Here you find calculated band gaps for 13 crystals of space group C2/m. The method is rVV10, and the program is VASP. Before these calculations, the structures were relaxed with a different method, PBE+D3(BJ). No calculation is needed for the mean atomic mass. The formula gives it.

```
crystal,band gap (eV),mean atomic mass (u)
GeSnSe4,0.000,84.54
TlAuCl4,0.000,90.52
Sn2Pb2Se3S3,0.000,98.49
TaWSe4,0.000,113.45
ZrHfTe2Se2,0.000,113.81
HfPtS4,0.424,83.64
InAuCl4,0.724,75.60
Sn3Se2S4,0.743,71.37
ZrHfS4,0.748,66.33
ZrHf3S8,0.787,73.60
SiSn3S8,1.094,53.39
MgCdI4,2.086,107.39
MgZnH4O4,2.841,15.77
```

Compare the band gap and mean atomic mass columns. Mostly, where the band gap is larger, the mean atomic mass is lower. Not all crystals follow it. MgCdI4 has a larger band gap than InAuCl4, 2.086 eV versus 0.724 eV. Its mean atomic mass, however, is higher: 107.39 u versus 75.60 u. Of the crystals listed, 5 contain selenium. Their band gap averages 0.149 eV, against 1.088 eV for the others.